For 11 crystals of space group Cm, the formation energy, band gap, effective hole mass and effective electron mass were calculated with PBE+D3(BJ) using GPAW. The results are tabulated below.

```json
[
  {"crystal": "Ga6TeSe5", "formation energy (eV/atom)": -0.515, "band gap (eV)": 0.66, "hole mass (mₑ)": 0.19, "electron mass (mₑ)": 0.10},
  {"crystal": "AlGa2In3Se4S2", "formation energy (eV/atom)": -0.565, "band gap (eV)": 0.74, "hole mass (mₑ)": 0.25, "electron mass (mₑ)": 0.13},
  {"crystal": "Ga6TeSe3S2", "formation energy (eV/atom)": -0.561, "band gap (eV)": 0.90, "hole mass (mₑ)": 0.27, "electron mass (mₑ)": 0.14},
  {"crystal": "As2Se2S", "formation energy (eV/atom)": -0.157, "band gap (eV)": 0.69, "hole mass (mₑ)": 0.36, "electron mass (mₑ)": 0.16},
  {"crystal": "In6Te3Se2S", "formation energy (eV/atom)": -0.380, "band gap (eV)": 0.57, "hole mass (mₑ)": 0.26, "electron mass (mₑ)": 0.16},
  {"crystal": "Y2Bi2Te3Se3", "formation energy (eV/atom)": -1.011, "band gap (eV)": 0.89, "hole mass (mₑ)": 0.37, "electron mass (mₑ)": 0.22},
  {"crystal": "Ga6Te4SeS", "formation energy (eV/atom)": -0.404, "band gap (eV)": 0.82, "hole mass (mₑ)": 0.35, "electron mass (mₑ)": 0.24},
  {"crystal": "MgCdBr2Cl2", "formation energy (eV/atom)": -1.503, "band gap (eV)": 3.36, "hole mass (mₑ)": 1.13, "electron mass (mₑ)": 0.38},
  {"crystal": "W4TeS7", "formation energy (eV/atom)": -0.841, "band gap (eV)": 0.89, "hole mass (mₑ)": 0.75, "electron mass (mₑ)": 0.54},
  {"crystal": "Sb2AsPS6", "formation energy (eV/atom)": -0.261, "band gap (eV)": 1.20, "hole mass (mₑ)": 0.76, "electron mass (mₑ)": 0.59},
  {"crystal": "AsPBr4N2", "formation energy (eV/atom)": -0.204, "band gap (eV)": 2.04, "hole mass (mₑ)": 1.89, "electron mass (mₑ)": 2.95}
]
```

Across the table, the effective hole mass ranged from 0.19 mₑ for Ga6TeSe5 to 1.89 mₑ for AsPBr4N2. A larger effective electron mass tended to go with a larger effective hole mass. An exception appeared between In6Te3Se2S and Ga6TeSe3S2. The effective electron mass was 0.16 mₑ for In6Te3Se2S and 0.14 mₑ for Ga6TeSe3S2, but the effective hole mass was 0.26 mₑ and 0.27 mₑ, so the effective hole mass of In6Te3Se2S was smaller. The 7 crystals that contain selenium had a mean effective hole mass of 0.29 mₑ. The others had a mean of 1.13 mₑ.